Listed here are 8 crystals that contain germanium with their minimum direct gap and formation energy. These are calculated values, obtained with LDA in CP2K, not measurements. The mean atomic mass needs no calculation of this kind, since it is fixed by the formula of each crystal.

| crystal | structure | minimum direct gap (eV) | mean atomic mass (u) | formation energy (eV/atom) |
|---|---|---|---|---|
| Zn2SiGeN4 | Pc | 3.160 | 35.94 | -0.86 |
| Si4GeSn | P3m1 | 0.335 | 50.61 | 0.09 |
| Zn7GeO8 | Cm | 1.030 | 41.14 | -1.47 |
| Si2Ge3Sn | I-4m2 | 0.255 | 65.46 | 0.07 |
| Ga2SiGeO7 | Cm | 3.420 | 32.01 | -2.29 |
| SiGeN2F2 | Cmmm | 1.919 | 27.79 | -1.41 |
| Ge5Sn | P2_1 | 0.370 | 80.31 | 0.14 |
| Sc2Ge2Se5 | P-3m1 | 0.672 | 70.00 | -1.03 |

As a rule, crystals with a higher formation energy have a smaller minimum direct gap, though the tendency is not strict. Compare Zn2SiGeN4 with Zn7GeO8: the formation energy of Zn2SiGeN4 is higher (-0.86 eV/atom against -1.47 eV/atom), while its minimum direct gap is larger (3.160 eV against 1.030 eV). This runs against the tendency.